**The mean nearest-neighbour distance and surface energy of films that contain silver**

The table below lists the mean nearest-neighbour distance and surface energy of 9 films that contain silver, which I calculated with PET-OMat-S in UPET 0.3.1.

| crystal | crystal structure | film | mean nearest-neighbour distance (Å) | surface energy (J/m²) |
|---|---|---|---|---|
| LiAg2(0001) | P-3m1 | 6.9 Å | 2.734 | 0.5 |
| AlAg(10-11) | R-3m | 10.2 Å | 2.712 | 0.9 |
| MgAl2AgAu2(10-10) | P-3m1 | 15.5 Å | 2.670 | 1.0 |
| AgMo4(010) | Fmmm | 6.6 Å | 2.616 | 2.2 |
| Al3CuAg(11-20) | P3m1 | 8.4 Å | 2.545 | 0.8 |
| Li2AgP(0001) | P6_3/mmc | 11.4 Å | 2.517 | 0.4 |
| TaCo2Ag(110) | Heusler | 8.5 Å | 2.495 | 1.8 |
| CoAg(10-10) | R-3m | 4.7 Å | 2.451 | 1.0 |
| AlAgHg2S4(100) | I-42m | 5.8 Å | 2.322 | 0.3 |

Knowing the surface energy of a crystal in this table tells us little about its mean nearest-neighbour distance. Of the crystals in the table, AgMo4(010) has the highest surface energy (2.2 J/m²) and AlAgHg2S4(100) the lowest (0.3 J/m²).